## A table of crystals of four elements and their maximum atomic spin moments

We calculated the maximum atomic spin moments of 9 crystals of four elements. The method was LDA+U, and the program was GPAW. The results fill the table below. Before these calculations, the structures had been relaxed with PBEsol. Unlike the other values, the mean atomic mass is fixed by the formula alone.

```
crystal            max. spin moment of an atom (μB)  mean atomic mass (u)
ZnCu2SiO4 (P-3m1)                             0.001                  35.6
Zr2TiWO8 (Pm)                                 0.000                  45.2
ZnCoTeO (P3m1)                                2.394                  67.0
AlGaOs4O8 (F-43m)                             0.453                  70.4
Mg2FeNiF8 (Immm)                              3.639                  26.3
ZnCoSO (P3m1)                                 2.551                  43.1
ZnCoSeO (P3m1)                                2.513                  54.8
ZnCu2SnO4 (P-3m1)                             0.000                  46.9
Li3TiAl2O6 (C2/m)                             0.743                  18.2
```

The series ZnCoSO 2.551 μB, ZnCoSeO 2.513 μB, ZnCoTeO 2.394 μB swaps one element for the next one down its group. The maximum atomic spin moment decreases at each step. Knowing the maximum atomic spin moment of a crystal in this table tells you little about its mean atomic mass. Group the crystals by whether they contain cobalt. The 3 that do have a mean maximum atomic spin moment of 2.486 μB. The others have 0.806 μB.